# Mean nearest-neighbour distance and surface energy for films that contain copper

Listed here are 7 films that contain copper with their mean nearest-neighbour distance and surface energy. All values were calculated with EAM in LAMMPS 22 Jul 2025.

| crystal | crystal structure | film | mean nearest-neighbour distance (Å) | surface energy (J/m²) |
|---|---|---|---|---|
| CuPt(10-10) | R-3m | 4.7 Å | 2.5114 | 2.587 |
| CuAg(110) | P4/nmm | 7.9 Å | 2.5719 | 1.199 |
| CoNiCu(010) | Imm2 | 3.5 Å | 2.4889 | 1.857 |
| CoCu(11-20) | WC type | 7.4 Å | 2.4718 | 1.967 |
| Zr2Cu(110) | C2/m | 6.0 Å | 2.7296 | 1.378 |
| CoCuAg2(010) | C2/m | 5.4 Å | 2.5581 | 1.302 |
| AlCu(11-20) | R-3m | 5.5 Å | 2.5570 | 1.427 |

At 2.7296 Å, the mean nearest-neighbour distance of Zr2Cu(110) is the largest in the table, while CoCu(11-20) has the smallest, 2.4718 Å. Where the surface energy is higher, the mean nearest-neighbour distance is in most cases smaller. One case against the tendency: CuPt(10-10), with a higher surface energy than CoNiCu(010) (2.587 J/m² against 1.857 J/m²), has a mean nearest-neighbour distance of 2.5114 Å, which is larger than the 2.4889 Å of CoNiCu(010).